Crystals that contain iron and their net spin moment per atom, density of states near the Fermi level and degree of spin polarisation near the Fermi level

The numbers below are calculated, not measured. They give net spin moment per atom, density of states near the Fermi level and degree of spin polarisation near the Fermi level for 17 crystals that contain iron, from vdW-DF-cx runs in SIESTA. All crystal structures come from an earlier relaxation with PBEsol.

| crystal | structure | net moment per atom (μB) | DOS within 0.2 eV of the Fermi level (states/eV per atom) | degree of spin polarisation (%) |
|---|---|---|---|---|
| Fe3Pt | Cu3Au type | 2.026 | 1.1 | 38.0 |
| Fe2CoNi | Heusler | 1.963 | 1.5 | 80.2 |
| Fe4Ru | Fmmm | 1.960 | 1.0 | 15.9 |
| Fe2NiPt | R-3m | 1.594 | 0.9 | 60.4 |
| FeCo2Ni | P4/mmm | 1.586 | 1.0 | 49.8 |
| Mn2Fe2Ni | I4mm | 1.529 | 1.5 | 19.3 |
| FeNi | P4/nmm | 1.491 | 1.0 | 25.4 |
| Fe2Ni3PdPt2 | Pmm2 | 1.165 | 0.8 | 56.7 |
| Mn2FeNi3 | Pmmm | 1.040 | 1.2 | 30.3 |
| FePt3 | Cu3Au type | 1.022 | 1.1 | 40.5 |
| HfFeCoNi | Pmm2 | 0.901 | 0.9 | 66.6 |
| TiFeCoNi | Pmm2 | 0.819 | 0.9 | 54.8 |
| MnFeBi2O6 | R3 | 0.700 | 0.4 | 97.2 |
| FeNiB | Ima2 | 0.698 | 0.8 | 35.1 |
| Li2FeNiO4 | I-4m2 | 0.419 | 0.6 | 49.3 |
| Fe2O3 | R-3c | 0.402 | 0.8 | 99.1 |
| Ca2FePbO6 | I4/m | 0.248 | 0.5 | 58.1 |

Crystals with a larger net spin moment per atom mostly have a higher density of states near the Fermi level as well. It's a tendency, not a rule. The trend breaks for Fe2NiPt and FePt3. Their net spin moments per atom are 1.594 μB and 1.022 μB, their densities of states near the Fermi level 0.9 states/eV per atom and 1.1 states/eV per atom. So Fe2NiPt has the larger net spin moment per atom but a lower density of states near the Fermi level. The net spin moment per atom ranges from 0.248 μB for Ca2FePbO6 to 2.026 μB for Fe3Pt.